Below are change in volume per atom, distance to the site's neighbours and substitution energy of 11 point defects in crystals that contain silicon. All values come from PBEsol calculations in the unnamed code.

```
crystal     crystal structure                      defect  change in volume (%)  mean distance to neighbours (Å)  substitution energy (eV)
Mg2SiO4                 P-3m1  Cl-doped, cell of 42 atoms                  3.49                           2.3446                      5.36
WSi2                   P6_222  Nb-doped, cell of 27 atoms                  0.77                           2.6289                     -0.98
Mg2Si2AsP3                 C2  Sb-doped, cell of 64 atoms                  0.73                           2.6396                      0.78
Ti2NbSi2               P4/mbm  Mn-doped, cell of 30 atoms                 -1.04                           2.5186                      1.74
Co3IrSi4                   R3  Fe-doped, cell of 32 atoms                 -1.52                           2.5267                     -0.05
Si2Sn                      Cm  In-doped, cell of 36 atoms                 -0.18                           2.5995                      0.33
YSi2                 I4_1/amd  As-doped, cell of 30 atoms                  1.06                           2.4930                      0.15
NiPdSiGe               Pmn2_1  Al-doped, cell of 32 atoms                 -0.21                           2.5706                     -0.51
ZrSiC2                    R3m  Ga-doped, cell of 28 atoms                  1.19                           2.1332                      1.60
SiO2                       P1  Sn-doped, cell of 48 atoms                  2.34                           1.9274                      4.80
MgSiO3                   Cmcm  In-doped, cell of 60 atoms                  3.48                           2.0840                      6.54
```

The largest distance to the site's neighbours is found for Sb-doped Mg2Si2AsP3 and the smallest distance to the site's neighbours for Sn-doped SiO2, at 2.6396 Å and 1.9274 Å. Where the distance to the site's neighbours is larger, the substitution energy is mostly lower.

The trend does not hold for Sb-doped Mg2Si2AsP3 and Fe-doped Co3IrSi4. With 2.6396 Å against 2.5267 Å, the distance to the site's neighbours of Sb-doped Mg2Si2AsP3 is larger, while its substitution energy, 0.78 eV against -0.05 eV, is higher. Averaged over the 3 crystals that contain oxygen, the distance to the site's neighbours is 2.1187 Å. For the rest it is 2.5138 Å.

The defects carry no charge, and atoms added or removed are taken from or given to the pure elements.